Below are 10 crystals of space group Pnma with their minimum direct gaps. The values come from calculations with PBEsol, run in Quantum ESPRESSO. Unlike the other values, the mean atomic mass follows directly from the formula.

| crystal | mean atomic mass (u) | minimum direct gap (eV) |
|---|---|---|
| KClO4 | 23 | 5.776 |
| CaF2 | 26 | 7.703 |
| SrCO3 | 30 | 4.402 |
| NbVO5 | 32 | 1.977 |
| NaNbO3 | 33 | 2.039 |
| InPO4 | 35 | 3.062 |
| CdSnO3 | 56 | 0.837 |
| Rb3LiGe4 | 69 | 0.981 |
| PbBr2 | 122 | 3.167 |
| Cs2Te | 131 | 1.836 |

The minimum direct gap ranges from 0.837 eV for CdSnO3 to 7.703 eV for CaF2. Where the mean atomic mass is higher, the minimum direct gap is mostly smaller. One exception is PbBr2 against NbVO5. PbBr2 has the higher mean atomic mass (122 u against 32 u), but its minimum direct gap is larger: 3.167 eV against 1.977 eV.